The elastic constant C12, Young's modulus and elastic constant C11 of crystals of two elements as calculated

I used UPET with PET-OMat-S to calculate the elastic constant C12, Young's modulus and elastic constant C11 of 9 crystals of two elements. The table collects the results.

| crystal | C12 (GPa) | Young's modulus (GPa) | C11 (GPa) |
|---|---|---|---|
| Cu7Ir (P4/mmm) | 143.7 | 140 | 193 |
| Gd2O3 (P-4m2) | 92.0 | 113 | 172 |
| MnAl2 (fluorite) | 68.1 | 109 | 126 |
| TaC (zinc blende) | 189.1 | 160 | 280 |
| YAs (rock salt) | 23.7 | 119 | 174 |
| CoRu4 (R-3m) | 159.1 | 376 | 497 |
| LuH2 (fluorite) | 64.4 | 144 | 137 |
| Li7Mo (Fm-3m) | 20.0 | 23 | 25 |
| CaTe (zinc blende) | 23.0 | 8 | 25 |

- Crystals with a higher elastic constant C12 mostly have a higher elastic constant C11 as well.
- The tendency does not hold for MnAl2 and YAs. The elastic constant C12 of MnAl2 is higher (68.1 GPa against 23.7 GPa), but its elastic constant C11 (126 GPa) is lower than that of YAs (174 GPa).
- In this table the highest elastic constant C12 belongs to TaC, with 189.1 GPa, and the lowest elastic constant C12 to Li7Mo, with 20.0 GPa.